**Films with (11-20) faces, calculated minimum direct gap and ionisation energy**

Entries: 12 films with (11-20) faces. For each, minimum direct gap and ionisation energy as calculated with AM05 (SIESTA). Structures relaxed beforehand with r2SCAN.

| crystal | crystal structure | film | minimum direct gap (eV) | ionisation energy (eV) |
|---|---|---|---|---|
| LaLuO3(11-20) | P3m1 | 3.7 Å | 3.454 | 4.234 |
| LiNbO3(11-20) | R3c | 7.7 Å | 2.888 | 6.979 |
| Cd5SeS4(11-20) | R3m | 4.2 Å | 2.388 | 5.817 |
| Al2InPN2(11-20) | P3m1 | 3.5 Å | 2.292 | 5.595 |
| CdPbTeS(11-20) | R3m | 4.2 Å | 2.185 | 5.043 |
| Zn2Cd3Se2S3(11-20) | R3m | 6.1 Å | 2.066 | 5.801 |
| Ca2PI(11-20) | R-3m | 8.6 Å | 1.777 | 3.371 |
| AlGa4P5(11-20) | R3m | 7.7 Å | 1.601 | 5.301 |
| Cd4TeS3(11-20) | R-3m | 3.9 Å | 1.271 | 5.166 |
| CdSnPbTe3(11-20) | P3m1 | 8.8 Å | 0.945 | 4.576 |
| WO3(11-20) | P6/mmm | 8.7 Å | 0.701 | 6.735 |
| Al4GaAsP4(11-20) | R3m | 5.8 Å | 0.391 | 5.268 |

Of all entries, LaLuO3(11-20) has the largest minimum direct gap and Al4GaAsP4(11-20) the smallest (3.454 eV and 0.391 eV). Minimum direct gap and ionisation energy show no consistent trend here.